Below are the density of states near the Fermi level, change in volume per atom, distance to the site's neighbours and substitution energy of 12 titanium-doped crystals. Every value was computed with PBEsol using the unnamed plane-wave code.

```json
[
  {"crystal": "IrO2", "crystal structure": "rutile", "defect": "Ti-doped, cell of 24 atoms", "DOS within 0.4 eV of the Fermi level (states/eV per atom)": 0.42, "change in volume (%)": 0.06, "mean distance to neighbours (Å)": 1.96, "substitution energy (eV)": -6.298},
  {"crystal": "NbMoN2", "crystal structure": "P-6m2", "defect": "Ti-doped, cell of 36 atoms", "DOS within 0.4 eV of the Fermi level (states/eV per atom)": 0.39, "change in volume (%)": -0.44, "mean distance to neighbours (Å)": 2.15, "substitution energy (eV)": -4.123},
  {"crystal": "TaW7N8", "crystal structure": "Pm", "defect": "Ti-doped, cell of 32 atoms", "DOS within 0.4 eV of the Fermi level (states/eV per atom)": 0.44, "change in volume (%)": -0.54, "mean distance to neighbours (Å)": 2.17, "substitution energy (eV)": -4.109},
  {"crystal": "MoN", "crystal structure": "WC type", "defect": "Ti-doped, cell of 36 atoms", "DOS within 0.4 eV of the Fermi level (states/eV per atom)": 0.51, "change in volume (%)": -0.39, "mean distance to neighbours (Å)": 2.14, "substitution energy (eV)": -3.333},
  {"crystal": "VO2", "crystal structure": "P4_2/mnm", "defect": "Ti-doped, cell of 24 atoms", "DOS within 0.4 eV of the Fermi level (states/eV per atom)": 0.50, "change in volume (%)": 0.99, "mean distance to neighbours (Å)": 1.95, "substitution energy (eV)": -1.837},
  {"crystal": "VPt3", "crystal structure": "Cu3Au type", "defect": "Ti-doped, cell of 32 atoms", "DOS within 0.4 eV of the Fermi level (states/eV per atom)": 0.98, "change in volume (%)": 0.32, "mean distance to neighbours (Å)": 2.74, "substitution energy (eV)": -1.587},
  {"crystal": "TaIrO4", "crystal structure": "Pmn2_1", "defect": "Ti-doped, cell of 24 atoms", "DOS within 0.4 eV of the Fermi level (states/eV per atom)": 0.37, "change in volume (%)": -1.40, "mean distance to neighbours (Å)": 2.01, "substitution energy (eV)": -1.487},
  {"crystal": "NbB2", "crystal structure": "P6/mmm", "defect": "Ti-doped, cell of 24 atoms", "DOS within 0.4 eV of the Fermi level (states/eV per atom)": 0.31, "change in volume (%)": -0.95, "mean distance to neighbours (Å)": 2.40, "substitution energy (eV)": -1.142},
  {"crystal": "MoP2", "crystal structure": "Cmc2_1", "defect": "Ti-doped, cell of 36 atoms", "DOS within 0.4 eV of the Fermi level (states/eV per atom)": 0.23, "change in volume (%)": 0.38, "mean distance to neighbours (Å)": 2.49, "substitution energy (eV)": -0.458},
  {"crystal": "TaNb3C4", "crystal structure": "Pmm2", "defect": "Ti-doped, cell of 32 atoms", "DOS within 0.4 eV of the Fermi level (states/eV per atom)": 0.24, "change in volume (%)": -0.51, "mean distance to neighbours (Å)": 2.22, "substitution energy (eV)": -0.287},
  {"crystal": "NbSi2", "crystal structure": "P6_422", "defect": "Ti-doped, cell of 27 atoms", "DOS within 0.4 eV of the Fermi level (states/eV per atom)": 0.32, "change in volume (%)": -0.42, "mean distance to neighbours (Å)": 2.67, "substitution energy (eV)": -0.096},
  {"crystal": "YZrN2", "crystal structure": "R-3m", "defect": "Ti-doped, cell of 28 atoms", "DOS within 0.4 eV of the Fermi level (states/eV per atom)": 0.24, "change in volume (%)": -1.35, "mean distance to neighbours (Å)": 2.23, "substitution energy (eV)": 0.747}
]
```

Ti-doped VPt3 has the highest density of states near the Fermi level in the table, at 0.98 states/eV per atom, while Ti-doped MoP2 has the lowest density of states near the Fermi level, at 0.23 states/eV per atom. Crystals with a higher density of states near the Fermi level mostly show a lower substitution energy, with some exceptions. This does not hold for Ti-doped VPt3 and Ti-doped IrO2. The density of states near the Fermi level of Ti-doped VPt3 is higher (0.98 states/eV per atom against 0.42 states/eV per atom), but its substitution energy of −1.587 eV is higher than the −6.298 eV of Ti-doped IrO2. The defects are neutral, and their energies are for atoms exchanged with the pure elements.